Crystals of space group P6/mmm: mean nearest-neighbour distance, density and density of states near the Fermi level

The table below lists the mean nearest-neighbour distance, density and density of states near the Fermi level of 15 crystals of space group P6/mmm, all calculated with vdW-DF-cx in SIESTA 5.4.2.

```
crystal	mean nearest-neighbour distance (Å)	density (g/cm³)	DOS within 0.2 eV of the Fermi level (states/eV per atom)
ZnBe5	2.19	3.3	0.153
YRu3Si2	2.55	7.8	0.975
ZrBe5	2.25	3.6	0.257
LuPt5	2.72	18.0	0.745
TlBi2	3.33	10.8	0.488
CaPd5	2.71	9.0	0.880
LaPd5	2.74	10.3	0.830
VB2	1.92	5.1	0.399
In2Tl	3.17	8.7	0.475
VP2	2.47	4.8	0.898
ScBe5	2.26	2.4	0.259
HfBe5	2.24	6.1	0.230
MgB2	2.03	2.6	0.237
ScPt5	2.70	16.2	0.758
TlPb2	3.29	11.1	0.512
```

LuPt5 tops the list for density with 18.0 g/cm³, while ScBe5 comes last with 2.4 g/cm³. As a rule, mean nearest-neighbour distance and density rise together in this table. The tendency has exceptions, among them ScBe5 and VB2. Although the mean nearest-neighbour distance of ScBe5 is larger, at 2.26 Å against 1.92 Å, its density is lower: 2.4 g/cm³ against 5.1 g/cm³.